Crystals that contain carbon: density, mean nearest-neighbour distance and formation energy

Here you will find calculated values of the density, mean nearest-neighbour distance and formation energy for 7 crystals that contain carbon. The calculations were done with PBE in the unnamed code. Unlike the other columns, the mean atomic mass was not calculated but taken from the formula of each crystal.

```
crystal     structure  density (g/cm³)  mean nearest-neighbour distance (Å)  mean atomic mass (u)  formation energy (eV/atom)
HfTa2Si3C6       P3m1             7.60                                1.968                 58.06                      −0.031
TaSi7C8           R3m             4.47                                1.913                 29.60                      −0.157
TaVC2            P3m1             8.46                                2.015                 63.98                      −0.051
B13C2            R-3m             2.44                                1.639                 10.97                      −0.089
Ta2WCN2            Pm            14.16                                2.086                 97.63                      −0.637
Ta2CN            Pmm2            14.34                                2.242                 96.98                      −0.715
TaNb3C3           R3m             9.41                                2.200                 70.81                      −0.597
```

Crystals with a higher formation energy mostly have a lower density, though not in every case. Compare HfTa2Si3C6 with B13C2. Although HfTa2Si3C6 has the higher formation energy (−0.031 eV/atom, against −0.089 eV/atom for B13C2), its density of 7.60 g/cm³ is higher than the 2.44 g/cm³ of B13C2.

TaVC2 and TaSi7C8 also go against the tendency. Of the two, TaVC2 has the higher formation energy (−0.051 eV/atom versus −0.157 eV/atom), and still its density is higher, with 8.46 g/cm³ for TaVC2 against 4.47 g/cm³ for TaSi7C8. HfTa2Si3C6 has the highest formation energy in this set, −0.031 eV/atom, while Ta2CN has the lowest, −0.715 eV/atom.